**Crystals of space group P3m1 that contain selenium, with computed density of states near the Fermi level, formation energy and lattice parameter a**

For 11 crystals of space group P3m1 that contain selenium, the density of states near the Fermi level, formation energy and lattice parameter a were calculated with rev-vdW-DF2, using VASP 6.6.1, and the results are collected in the following table. The mean atomic mass is included for reference. It is fixed by the formula and does not come from the calculations.

| crystal | DOS within 0.2 eV of the Fermi level (states/eV per atom) | mean atomic mass (u) | formation energy (eV/atom) | a (Å) |
|---|---|---|---|---|
| NbVSe2S2 | 0.610 | 61.0 | -0.94 | 3.34 |
| Ta2MoSe4S2 | 0.550 | 93.1 | -0.83 | 3.35 |
| ReMoSe2S2 | 0.522 | 84.0 | -0.55 | 3.21 |
| TaCrSe2S2 | 0.512 | 75.8 | -0.78 | 3.26 |
| TiMoTe2Se2 | 0.384 | 92.8 | -0.62 | 3.50 |
| WSeS | 0.374 | 98.3 | -0.75 | 3.24 |
| HfMoTeSe3 | 0.371 | 106.5 | -0.72 | 3.48 |
| ZnGeSe | 0.336 | 72.3 | -0.08 | 3.75 |
| WSn2Se3S3 | 0.222 | 83.8 | -0.35 | 3.63 |
| Zr2Te2SeS | 0.221 | 91.4 | -1.21 | 3.82 |
| Zn2SnTe2Se | 0.161 | 97.3 | -0.29 | 4.11 |

If the crystals are compared pairwise, the one with the larger lattice parameter a mostly has the lower density of states near the Fermi level. An exception to this is found in Ta2MoSe4S2 and WSeS. The lattice parameter a of Ta2MoSe4S2 is larger (3.35 Å against 3.24 Å), yet its density of states near the Fermi level is higher, at 0.550 states/eV per atom compared with 0.374 states/eV per atom. The table may be divided into the 4 crystals that contain tellurium and the others. The mean lattice parameter a is 3.73 Å in the first group and 3.40 Å in the second.